Films with (100) faces: calculated mean nearest-neighbour distance, work function and surface energy

For this part of the work we calculated the mean nearest-neighbour distance, work function and surface energy of 8 films with (100) faces, using vdW-DF-cx as implemented in SIESTA, and the results are collected in the table below.

| crystal | crystal structure | film | mean nearest-neighbour distance (Å) | work function (eV) | surface energy (J/m²) |
|---|---|---|---|---|---|
| CrO2(100) | P4_2/mnm | 4.4 Å | 1.789 | 5.76 | 1.367 |
| TiNbO4(100) | Cmmm | 6.6 Å | 1.907 | 4.82 | 0.863 |
| TiIrO4(100) | Cmmm | 12.8 Å | 1.923 | 5.91 | 1.678 |
| NbCrN(100) | P4/nmm | 6.0 Å | 2.005 | 3.60 | 3.640 |
| HfCoNiSi2(100) | I-4m2 | 7.5 Å | 2.322 | 4.32 | 2.798 |
| ReMo2(100) | Fmmm | 6.2 Å | 2.542 | 3.66 | 3.576 |
| Y2Pd2Pb(100) | P4/mbm | 11.6 Å | 2.846 | 2.71 | 1.500 |
| Li2Sn5(100) | P4/mbm | 15.2 Å | 3.015 | 3.59 | 0.676 |

As the work function becomes larger, the mean nearest-neighbour distance generally becomes smaller, though a few crystals may depart from this pattern. Against this trend, TiIrO4(100) combines a larger work function than CrO2(100) (5.91 eV versus 5.76 eV) with a mean nearest-neighbour distance that is larger (1.923 Å versus 1.789 Å). The work function ranges from 2.71 eV for Y2Pd2Pb(100) up to 5.91 eV for TiIrO4(100).